Results for films that contain silicon: work function and density of states near the Fermi level

The table below gives the work function and density of states near the Fermi level of 11 films that contain silicon. All values were calculated with PBEsol in CP2K. Structural relaxation was done beforehand, with PBE.

```
crystal          crystal structure                     film  work function (eV)  DOS within 0.2 eV of the Fermi level (states/eV per atom)
NiSi2(111)                fluorite                   12.6 Å               4.698                                                      0.318
NiSi(001)                    P2_13                    4.5 Å               4.906                                                      0.408
NiPtSiGe(100)                 P2_1                   14.6 Å               4.730                                                      0.446
VSi2(0001)                  P6_422                    4.2 Å               4.605                                                      0.481
CoNi2Si6(100)               I4/mmm                    5.7 Å               5.075                                                      0.535
Co2NiSi6(100)               I4/mmm                    7.6 Å               5.077                                                      0.543
CoPtSiGe(100)                 P2_1                    9.6 Å               4.709                                                      0.554
ZrHf2TiSi4(100)                  –  11 Å, Ti at the surface               4.123                                                      0.574
CoAgSi2(010)                Pmn2_1                   19.5 Å               5.085                                                      0.578
TiNiSi2(100)                Pmn2_1                    3.8 Å               4.691                                                      0.629
Mo2SiGe(100)                     –  10 Å, Mo at the surface               4.459                                                      0.777
```

For this set of crystals, the density of states near the Fermi level and the work function appear to vary independently of each other. The mean density of states near the Fermi level is 0.480 states/eV per atom for the 6 crystals that contain nickel and 0.593 states/eV per atom for all others. Two crystals of nearly equal density of states near the Fermi level, ZrHf2TiSi4(100) at 0.574 states/eV per atom and CoAgSi2(010) at 0.578 states/eV per atom, have a clearly different work function, namely 4.123 eV and 5.085 eV. The highest density of states near the Fermi level in the table belongs to Mo2SiGe(100), at 0.777 states/eV per atom. The lowest belongs to NiSi2(111), at 0.318 states/eV per atom.